Calculated density, band gap and volume per atom are given for 7 crystals of space group Fm-3m that contain silver, using PBEsol as implemented in VASP 6.6.1.

```
crystal,density (g/cm³),band gap (eV),volume per atom (Å³)
LiAg3,8.493,0.00,16.16
Ag3W,12.967,0.00,16.25
NbAg3,10.307,0.00,16.78
Cd7Ag,9.227,0.00,20.13
Cs2InAgCl6,4.162,0.79,27.98
Cs2AgBiBr6,5.038,1.10,35.01
Rb2InAgF6,4.784,1.52,17.62
```

Among all entries, Ag3W has the highest density at 12.967 g/cm³, while Cs2InAgCl6 has the lowest at 4.162 g/cm³. A higher density mostly goes with a smaller band gap, though not in every case. This does not hold for Cs2AgBiBr6 and Cs2InAgCl6: Cs2AgBiBr6 has the higher density (5.038 g/cm³ against 4.162 g/cm³), but its band gap is larger (1.10 eV against 0.79 eV).